We report the ionisation energy and minimum direct gap of 8 films with (110) faces that contain germanium, calculated at the PBEsol level with VASP.

```
crystal        crystal structure              film  ionisation energy (eV)  minimum direct gap (eV)
GeSnO4(110)               I4_1md             4.6 Å                     8.2                    2.091
ZnGeP2(110)                I-42d             3.8 Å                     5.7                    1.367
CdGeP2(110)                I-42d             8.1 Å                     5.3                    1.009
SiGe2Sn(110)               I-42d   8.2 Å, H-capped                     4.5                    1.100
SiGe(110)            zinc blende  13.7 Å, H-capped                     4.4                    0.814
SiGe7(110)                  C2/m  13.0 Å, H-capped                     4.4                    0.493
GeSnTeSe(110)               P4mm             5.9 Å                     4.2                    0.873
TiNiGe(110)         half-Heusler            11.9 Å                     4.2                    0.198
```

Crystals with a higher ionisation energy tend to have a larger minimum direct gap as well. This does not hold for SiGe7(110) and GeSnTeSe(110): SiGe7(110) has the higher ionisation energy (4.4 eV against 4.2 eV), but its minimum direct gap is smaller (0.493 eV against 0.873 eV).